This table covers 15 crystals that contain carbon. For each, it gives the Debye temperature, bulk modulus and longitudinal speed of sound. We calculated them with r2SCAN in GPAW.

| crystal | structure | elastic Debye temperature (K) | bulk modulus (GPa) | longitudinal speed of sound (km/s) |
|---|---|---|---|---|
| Si3C5 | P-43m | 1316 | 251 | 13.11 |
| SiC | P3m1 | 1138 | 214 | 12.12 |
| SiC | P-6m2 | 1108 | 204 | 11.94 |
| VC | rock salt | 989 | 315 | 10.30 |
| NbC | rock salt | 767 | 310 | 8.73 |
| GeC | wurtzite | 757 | 196 | 8.39 |
| ZrC | rock salt | 716 | 231 | 8.38 |
| Si3Ge2C | Cmc2_1 | 601 | 115 | 7.64 |
| TaC | rock salt | 589 | 335 | 6.67 |
| Hf3TaC4 | Pm-3m | 574 | 274 | 6.51 |
| Si2Ge5C | P-42m | 465 | 94 | 6.25 |
| SnC | P6_3mc | 490 | 138 | 6.25 |
| CdNi3C | Pm-3m | 408 | 204 | 5.73 |
| InC | rock salt | 401 | 140 | 5.43 |
| Lu3TlC | Pm-3m | 316 | 95 | 4.23 |

In the series VC 989 K, NbC 767 K, TaC 589 K, one element moves down its group. The Debye temperature decreases with each step. The 5 crystals that contain silicon have a mean Debye temperature of 926 K. The others have a mean of 601 K.